Calculations with PBE+D3(BJ) in CP2K gave volume per atom, density and maximum zone-centre phonon frequency without LO shift for 10 crystals that contain bromine. The table collects the results. The mean atomic mass is taken from the formula, not from the calculations.

```
crystal            structure  volume per atom (Å³)  density (g/cm³)  mean atomic mass (u)  max. phonon at Γ, no LO shift (cm⁻¹)
K3BrCl2               I4/mmm                 32.69             2.27                 44.68                                   150
Zn2AsBr                  R3m                 25.38             4.67                 71.40                                   259
GaCuBr4                 P2/m                 24.93             5.03                 75.48                                   200
Sr4GeBr4               P-43m                 40.69             3.37                 82.53                                   155
Cs2InAgBr6             Fm-3m                 33.89             4.74                 96.79                                   165
BaBiS2Br                I4mm                 31.97             5.09                 98.07                                   258
CsPbBr3     cubic perovskite                 41.75             4.61                115.96                                    93
AuBr                I4_1/amd                 28.00             8.21                138.44                                   241
HgBr                I4_1/amd                 30.37             7.67                140.25                                   131
Au2IBr                  Amm2                 28.17             8.85                150.19                                   197
```

The volume per atom ranges from 24.93 Å³ for GaCuBr4 to 41.75 Å³ for CsPbBr3. A higher maximum zone-centre phonon frequency without LO shift mostly goes with a smaller volume per atom. This is a tendency, not a strict rule. One exception is Cs2InAgBr6. Its maximum zone-centre phonon frequency without LO shift of 165 cm⁻¹ exceeds the 131 cm⁻¹ of HgBr. Its volume per atom, 33.89 Å³, is nevertheless larger than the 30.37 Å³ of HgBr.